Below are 8 crystals of space group Pmm2 that contain nitrogen. For each one the table gives the formation energy and maximum zone-centre phonon frequency without LO shift, as calculated with PET-OMAD-S in UPET 0.3.1.

\begin{tabular}{lrr}
\hline
crystal & formation energy (eV/atom) & max. phonon at Γ, no LO shift (cm⁻¹) \\
\hline
Al2B2PN3 & -0.70 & 944 \\
HfTi3C2N2 & -1.49 & 700 \\
Y2ScAlN4 & -1.56 & 653 \\
Nb3VCN3 & -1.03 & 637 \\
ZrNbN2 & -1.47 & 548 \\
WMoN2 & -0.42 & 540 \\
Al2In4As3N3 & -0.15 & 511 \\
Al3Ga3Sb5N & 0.03 & 353 \\
\hline
\end{tabular}

The highest formation energy in the table belongs to Al3Ga3Sb5N (0.03 eV/atom). The lowest formation energy belongs to Y2ScAlN4 (−1.56 eV/atom). In most cases, the crystals with a higher formation energy show a lower maximum zone-centre phonon frequency without LO shift. Exceptions exist. Take Al2B2PN3: its formation energy, −0.70 eV/atom, is higher than that of Y2ScAlN4, −1.56 eV/atom. Yet its maximum zone-centre phonon frequency without LO shift, 944 cm⁻¹, is higher than that of Y2ScAlN4, 653 cm⁻¹.